This table gives the minimum direct gaps of 10 crystals that contain yttrium. The figures were calculated, using HSE06@PBE within GPAW 26.7.0. The crystal structures had been relaxed beforehand with a different method, PBE. The column of mean atomic masses needs no calculation, since it comes straight from the formula.

\begin{tabular}{lrrr}
\hline
crystal & structure & minimum direct gap (eV) & mean atomic mass (u) \\
\hline
YAl3N4 & Cm & 4.12 & 28.23 \\
YAl2N3 & P3m1 & 3.76 & 30.82 \\
YAlO3 & Pnma & 7.60 & 32.78 \\
Y2MgZrO6 & P2\_1/c & 5.95 & 38.93 \\
YAlGa4N6 & P3m1 & 2.90 & 39.90 \\
Y3TaO7 & Cmmm & 5.30 & 50.88 \\
SrYTaZnO6 & F-43m & 4.99 & 51.89 \\
YInN2 & R-3m & 2.76 & 57.94 \\
KYHf2O6 & P4/mmm & 5.24 & 58.10 \\
LaLu2YO6 & P4/mmm & 4.00 & 67.38 \\
\hline
\end{tabular}

In this table there is no clear relation between the minimum direct gap and the mean atomic mass. The 6 crystals that contain oxygen have a mean minimum direct gap of 5.51 eV, the others a mean of 3.38 eV. The largest minimum direct gap in the table belongs to YAlO3, at 7.60 eV, and the smallest to YInN2, at 2.76 eV.